**The distance to the site's neighbours and change in volume per atom of point defects in crystals that contain strontium from calculation**

The table lists the calculated distance to the site's neighbours and change in volume per atom of 9 point defects in crystals that contain strontium, obtained with PET-OMAD-S in UPET.

| crystal | crystal structure | defect | mean distance to neighbours (Å) | change in volume (%) |
|---|---|---|---|---|
| Sr2TiPbO6 | P4mm | V-doped, cell of 40 atoms | 1.6539 | -0.541 |
| Sr2TiNbO6 | P4/mmm | 8.33% As | 2.3512 | 8.131 |
| SrCuAs | P6_3/mmc | 4.17% Sn | 2.5347 | 0.802 |
| SrCd | CsCl type | 6.25% In | 3.4453 | 0.227 |
| Sr4LiMg | I422 | Cu-doped, cell of 24 atoms | 3.4582 | -2.223 |
| SrIn2 | P6_3/mmc | K-doped, cell of 24 atoms | 3.5890 | 0.610 |
| SrMg2 | P6_3/mmc | Hf-doped, cell of 36 atoms | 3.6093 | -3.213 |
| Sr5Ca3 | I4/mmm | Ba-doped, cell of 32 atoms | 4.1379 | 1.183 |
| Sr | bcc | 6.25% Cs | 4.1715 | 2.949 |

The change in volume per atom is largest for Sr2TiNbO6 with 8.33% As (8.131 %) and smallest for Hf-doped SrMg2 (-3.213 %). Across the table, the change in volume per atom gives no clear indication of the distance to the site's neighbours.